The volume per atom and density of crystals that contain palladium from calculations

We use the unnamed code with PBEsol to calculate the volume per atom and density of 17 crystals that contain palladium. The table shows the results. We do not calculate the mean atomic mass. We take it from the formula of each crystal.

```
crystal,structure,volume per atom (Å³),density (g/cm³),mean atomic mass (u)
PdPt3,Cmmm,14.9,19.3,173
AgAu2PdPt2,Amm2,15.8,17.5,166
Au5PdSn6,P-3m1,22.0,11.4,150
In2Au2PdSb,R3m,22.1,10.7,142
Pd2Pt,I4/mmm,14.7,15.4,136
FePdSn2Pb2,C2,20.9,10.8,136
Na4Au3PdPb4,C222,23.4,9.6,135
Na2AuPdPb2,F222,22.8,9.3,127
TaNbPd2,Pccm,16.1,12.5,122
Pd4Mo,R-3m,14.6,11.8,104
Pd3C,R-3c,12.8,10.7,83
FeNiPd2,P4/mmm,12.9,10.5,82
MnFe4Pd5,P2/m,13.4,10.0,81
Ni5Pd,C2/m,11.2,9.9,67
PdMoSi2,P2_1,14.0,7.7,65
Co3Pd2Si3Ge2,Cmmm,13.2,7.8,62
TiPdSi2,Pmc2_1,14.5,6.0,53
```

Na4Au3PdPb4 has the largest volume per atom in the table (23.4 Å³), and Ni5Pd has the smallest volume per atom (11.2 Å³). Crystals with a higher mean atomic mass tend to have a larger volume per atom as well.

PdPt3 does not follow this trend. Its mean atomic mass is higher than that of Na4Au3PdPb4 (173 u against 135 u), but its volume per atom is smaller (14.9 Å³ against 23.4 Å³). Taking the 3 crystals that contain lead as one group, we obtain a mean volume per atom of 22.4 Å³. The other crystals give 15.2 Å³. Calculations of this kind do not show whether all of these crystals can be made, and some of them exist only on paper.